Below are the mean nearest-neighbour distance and surface energy of 16 films with (11-20) faces. The calculations used PET-OMat-S+D3(BJ) as implemented in UPET 0.3.1.

| crystal | crystal structure | film | mean nearest-neighbour distance (Å) | surface energy (J/m²) |
|---|---|---|---|---|
| Ca2TeSe(11-20) | R3m | 7.1 Å | 2.8268 | 0.5 |
| AlGa4Sb5(11-20) | R3m | 6.6 Å | 2.6645 | 0.7 |
| LuY2Ni3Sb3(11-20) | P3m1 | 6.7 Å | 2.6132 | 1.7 |
| In2SbP(11-20) | P3m1 | 4.4 Å | 2.5924 | 0.5 |
| ZrHfNi2Sn2(11-20) | R3m | 8.7 Å | 2.5482 | 2.3 |
| MgSe(11-20) | wurtzite | 10.6 Å | 2.5293 | 0.6 |
| Mg3HgTe2S2(11-20) | P3m1 | 10.8 Å | 2.5217 | 0.4 |
| Al3In2AsP4(11-20) | R3m | 8.0 Å | 2.3871 | 0.9 |
| AlGa2In2P5(11-20) | R3m | 4.0 Å | 2.3711 | 0.8 |
| CaBe2As2(11-20) | P-3m1 | 9.5 Å | 2.3671 | 1.0 |
| ZnHgS2(11-20) | P3m1 | 3.9 Å | 2.3238 | 0.4 |
| ZnS(11-20) | R3m | 7.6 Å | 2.2799 | 0.7 |
| Ga2BAs3(11-20) | P3m1 | 3.9 Å | 2.2120 | 0.6 |
| LaLuO3(11-20) | P3m1 | 7.5 Å | 2.1760 | 1.3 |
| CdSnO3(11-20) | R-3 | 8.2 Å | 2.0838 | 1.3 |
| SiPbC2(11-20) | P3m1 | 3.4 Å | 1.8755 | 1.2 |

Knowing the mean nearest-neighbour distance of a crystal in this table tells little about its surface energy.